## Calculated mean nearest-neighbour distance and density of states near the Fermi level of crystals of space group Pm-3m

We list below the mean nearest-neighbour distance and density of states near the Fermi level of 10 crystals of space group Pm-3m. None of these numbers is measured: all come from r2SCAN calculations run in VASP.

```json
[
  {"crystal": "Ti4C3N", "mean nearest-neighbour distance (Å)": 2.1528, "DOS within 0.2 eV of the Fermi level (states/eV per atom)": 0.2},
  {"crystal": "TaNb3B4", "mean nearest-neighbour distance (Å)": 2.3011, "DOS within 0.2 eV of the Fermi level (states/eV per atom)": 0.2},
  {"crystal": "ScHf3N4", "mean nearest-neighbour distance (Å)": 2.2525, "DOS within 0.2 eV of the Fermi level (states/eV per atom)": 0.2},
  {"crystal": "GaCu3N", "mean nearest-neighbour distance (Å)": 2.1347, "DOS within 0.2 eV of the Fermi level (states/eV per atom)": 0.4},
  {"crystal": "La3AlN", "mean nearest-neighbour distance (Å)": 2.7586, "DOS within 0.2 eV of the Fermi level (states/eV per atom)": 0.4},
  {"crystal": "Zr3WN4", "mean nearest-neighbour distance (Å)": 2.2603, "DOS within 0.2 eV of the Fermi level (states/eV per atom)": 0.5},
  {"crystal": "LaPd3B", "mean nearest-neighbour distance (Å)": 2.3780, "DOS within 0.2 eV of the Fermi level (states/eV per atom)": 0.8},
  {"crystal": "HfAg3C", "mean nearest-neighbour distance (Å)": 2.3443, "DOS within 0.2 eV of the Fermi level (states/eV per atom)": 0.9},
  {"crystal": "Ti3AlGe", "mean nearest-neighbour distance (Å)": 2.5194, "DOS within 0.2 eV of the Fermi level (states/eV per atom)": 0.9},
  {"crystal": "RhRu3N", "mean nearest-neighbour distance (Å)": 2.1511, "DOS within 0.2 eV of the Fermi level (states/eV per atom)": 1.0}
]
```

We find no clear connection between the mean nearest-neighbour distance and the density of states near the Fermi level of these crystals. The mean nearest-neighbour distance ranges from 2.1347 Å for GaCu3N up to 2.7586 Å for La3AlN.